Calculated static permittivity, bulk modulus and electronic permittivity of crystals that contain gallium

The table below lists the static permittivity, bulk modulus and electronic permittivity of 8 crystals that contain gallium, all calculated with r2SCAN+D3(BJ) in the unnamed plane-wave code.

| crystal | structure | static relative permittivity | bulk modulus (GPa) | electronic relative permittivity |
|---|---|---|---|---|
| AlGaInN3 | Cc | 10.2 | 185 | 5.455 |
| ScAlGa4N6 | Cm | 10.2 | 191 | 5.397 |
| ScGa2N3 | Cm | 11.3 | 176 | 5.832 |
| Al3Ga2InN6 | P31m | 9.2 | 197 | 4.968 |
| YScGaN3 | P3m1 | 46.7 | 202 | 8.470 |
| GaN | wurtzite | 9.8 | 201 | 5.386 |
| Sc3GaIn2N6 | R3 | 12.5 | 147 | 6.258 |
| Sc3Ga2InN6 | R3 | 12.4 | 156 | 6.165 |

The static permittivity ranges from 9.2 for Al3Ga2InN6 to 46.7 for YScGaN3. On the whole, the static permittivity is higher where the electronic permittivity is higher.